Results for crystals that contain silicon: band gap and effective hole mass

The table lists the band gap and effective hole mass of 11 crystals that contain silicon, as calculated with LDA in GPAW 26.7.0. The crystal structures had been relaxed beforehand with PBE. The mean atomic mass was obtained from the formula, not from the calculations.

```json
[
  {"crystal": "Si4SnC5", "structure": "Imm2", "band gap (eV)": 0.89, "hole mass (mₑ)": 0.59, "mean atomic mass (u)": 29},
  {"crystal": "Si4GeC5", "structure": "P3m1", "band gap (eV)": 1.75, "hole mass (mₑ)": 0.56, "mean atomic mass (u)": 25},
  {"crystal": "Si5Ge", "structure": "P3m1", "band gap (eV)": 0.45, "hole mass (mₑ)": 0.19, "mean atomic mass (u)": 36},
  {"crystal": "TiSiO4", "structure": "I-4", "band gap (eV)": 3.96, "hole mass (mₑ)": 1.62, "mean atomic mass (u)": 23},
  {"crystal": "Si5GeC6", "structure": "P3m1", "band gap (eV)": 1.67, "hole mass (mₑ)": 0.60, "mean atomic mass (u)": 24},
  {"crystal": "ZnSiN2", "structure": "R3m", "band gap (eV)": 0.64, "hole mass (mₑ)": 0.55, "mean atomic mass (u)": 30},
  {"crystal": "Si3Pb2C5", "structure": "C2", "band gap (eV)": 1.61, "hole mass (mₑ)": 0.54, "mean atomic mass (u)": 56},
  {"crystal": "HfSi2SnO8", "structure": "I-4m2", "band gap (eV)": 2.48, "hole mass (mₑ)": 2.29, "mean atomic mass (u)": 40},
  {"crystal": "TiSiC2", "structure": "R3m", "band gap (eV)": 1.21, "hole mass (mₑ)": 1.39, "mean atomic mass (u)": 25},
  {"crystal": "Hf2SiSnO8", "structure": "Cmm2", "band gap (eV)": 2.61, "hole mass (mₑ)": 1.97, "mean atomic mass (u)": 53},
  {"crystal": "VCoSi", "structure": "half-Heusler", "band gap (eV)": 0.47, "hole mass (mₑ)": 0.62, "mean atomic mass (u)": 46}
]
```

The largest effective hole mass in the table is found for HfSi2SnO8 (2.29 mₑ), the smallest for Si5Ge (0.19 mₑ). Crystals with a larger band gap mostly have a larger effective hole mass as well. An exception is seen for Si3Pb2C5 and VCoSi: Si3Pb2C5 has the larger band gap of the two (1.61 eV against 0.47 eV), yet its effective hole mass is smaller (0.54 mₑ against 0.62 mₑ).